### Fermi velocity and density of states near the Fermi level of crystals that contain aluminium, calculated values

The table lists the Fermi velocity and density of states near the Fermi level of 16 crystals that contain aluminium, calculated with r2SCAN+rVV10 in VASP 6.6.1. The crystal structures had been relaxed with r2SCAN before these calculations. The column of mean atomic mass is determined by the formula, not by the calculations.

| crystal | mean atomic mass (u) | mean Fermi velocity (×10⁵ m/s) | DOS within 0.2 eV of the Fermi level (states/eV per atom) |
|---|---|---|---|
| AlRhRuMo (P4mm) | 82 | 5.0 | 0.6 |
| Al2PtRh (P4/mmm) | 88 | 6.1 | 0.4 |
| TiAlRu2 (P4/mmm) | 69 | 4.0 | 0.6 |
| AlCu2Pt (Heusler) | 87 | 10.8 | 0.3 |
| Sc2AlGa (P4/mmm) | 47 | 4.3 | 0.4 |
| AlCu2Ru (Heusler) | 64 | 3.8 | 0.6 |
| NbAlRu2 (P4/mmm) | 81 | 4.7 | 0.3 |
| AlAgRe2 (P4/mmm) | 127 | 4.2 | 0.9 |
| NbAlRhRu (P4mm) | 81 | 4.3 | 0.6 |
| Al3Cu (Cu3Au type) | 36 | 13.1 | 0.3 |
| Al2RhIr (P4/mmm) | 87 | 4.6 | 0.3 |
| Al2CuRh (P4/mmm) | 55 | 7.4 | 0.3 |
| TiAlNi2 (Heusler) | 48 | 3.2 | 0.8 |
| Al2NiRh (P4/mmm) | 54 | 4.7 | 0.4 |
| Al2CoRh (P4/mmm) | 54 | 5.0 | 0.3 |
| MgAlAg2 (Heusler) | 67 | 13.8 | 0.2 |

The Fermi velocity spans from 3.2 ×10⁵ m/s for TiAlNi2 to 13.8 ×10⁵ m/s for MgAlAg2. The density of states near the Fermi level mostly decreases as the Fermi velocity increases. The trend does not hold for Al2PtRh and Al2RhIr. Although the Fermi velocity of Al2PtRh is higher (6.1 ×10⁵ m/s compared with 4.6 ×10⁵ m/s), its density of states near the Fermi level is higher, at 0.4 states/eV per atom against 0.3 states/eV per atom. Separating the 4 crystals that contain copper from the rest gives a mean Fermi velocity of 8.8 ×10⁵ m/s for this group and 5.3 ×10⁵ m/s for the remainder.